Layer spacing, maximum atomic spin moment, band gap and energy above the bulk of sheets that contain iodine

The table lists the layer spacing, maximum atomic spin moment, band gap and energy above the bulk of 15 sheets that contain iodine. All values were calculated with rev-vdW-DF2 in VASP.

| crystal | form | layer spacing (Å) | max. spin moment of an atom (μB) | band gap (eV) | energy above the bulk (J/m²) |
|---|---|---|---|---|---|
| MnI2 | 3 layers | 6.796 | 4.34 | 0.867 | 0.229 |
| Na2ReI6 | 2 layers | 6.480 | 2.30 | 0.669 | 0.213 |
| NiPbI4 | 2 layers | 6.561 | 1.25 | 0.502 | 0.231 |
| TiMnI6 | 2 layers | 6.557 | 4.20 | 0.315 | 0.250 |
| CrPI | 3 layers | 6.151 | 2.36 | 0.000 | 0.442 |
| NiI2 | 3 layers | 6.539 | 1.20 | 0.000 | 0.255 |
| FeI2 | 4 layers | 6.724 | 3.36 | 0.000 | 0.252 |
| CoI2 | 4 layers | 6.258 | 0.91 | 0.000 | 0.298 |
| MnNiI2Cl2 | 2 layers | 6.224 | 4.35 | 0.000 | 0.247 |
| Fe2AsI | 3 layers | 6.140 | 2.36 | 0.000 | 0.574 |
| NiICl | 2 layers | 6.090 | 1.28 | 0.000 | 0.303 |
| NiIBr | 2 layers | 6.295 | 1.26 | 0.000 | 0.274 |
| CoI2O8 | 2 layers | 6.966 | 0.07 | 0.000 | 0.229 |
| LiFeI4 | 2 layers | 6.652 | 3.41 | 0.000 | 0.259 |
| MnBi2P2I2 | 2 layers | 13.688 | 4.07 | 0.000 | 0.277 |

The energy above the bulk is highest for Fe2AsI (0.574 J/m²). It is lowest for Na2ReI6 (0.213 J/m²). Crystals with a larger band gap mostly have a lower energy above the bulk. This is a tendency, not a strict rule. One exception is TiMnI6 against CoI2O8. TiMnI6 has the larger band gap (0.315 eV against 0.000 eV). Yet its energy above the bulk is higher: 0.250 J/m² against 0.229 J/m². Among the crystals that contain iron, 3 in all, the mean energy above the bulk is 0.362 J/m². Among the remaining ones it is 0.271 J/m².